Table of density and mean nearest-neighbour distance for crystals of space group I4/m that contain niobium

For 10 crystals of space group I4/m that contain niobium, the density and mean nearest-neighbour distance were calculated with MACE-MPA-0 in MACE. The results are listed in the table below. No calculation is involved in the mean atomic mass, which follows from the composition given by the formula. These calculations say nothing about whether each crystal can be made. Some of the crystals exist only on paper.

| crystal | mean atomic mass (u) | density (g/cm³) | mean nearest-neighbour distance (Å) |
|---|---|---|---|
| Sr2NbBiO6 | 57.3 | 6.19 | 2.18 |
| Sr2LaNbO6 | 50.3 | 5.34 | 2.18 |
| Nb5Sb4 | 105.7 | 8.24 | 2.82 |
| Ca2NbBiO6 | 47.8 | 5.42 | 2.14 |
| Ta4Nb | 163.3 | 14.81 | 2.86 |
| Nb5Cu4Si4 | 63.9 | 7.35 | 2.44 |
| Sr2NbPbO6 | 57.1 | 6.21 | 2.17 |
| Sr2NbSbO6 | 48.6 | 5.45 | 2.17 |
| Ba2NbBiO6 | 67.3 | 6.80 | 2.22 |
| Ca2NbRuO6 | 37.0 | 4.99 | 2.10 |

In most of the table, where the mean atomic mass is higher, the mean nearest-neighbour distance is larger as well. Sr2NbPbO6 and Sr2LaNbO6 run against this tendency. Although the mean atomic mass of Sr2NbPbO6 is higher, 57.1 u as against 50.3 u, its mean nearest-neighbour distance (2.17 Å) is smaller than that of Sr2LaNbO6 (2.18 Å). The mean nearest-neighbour distance increases at each step of the series Ca2NbBiO6 2.14 Å, Sr2NbBiO6 2.18 Å, Ba2NbBiO6 2.22 Å, in which only one element changes, moving down a group of the periodic table.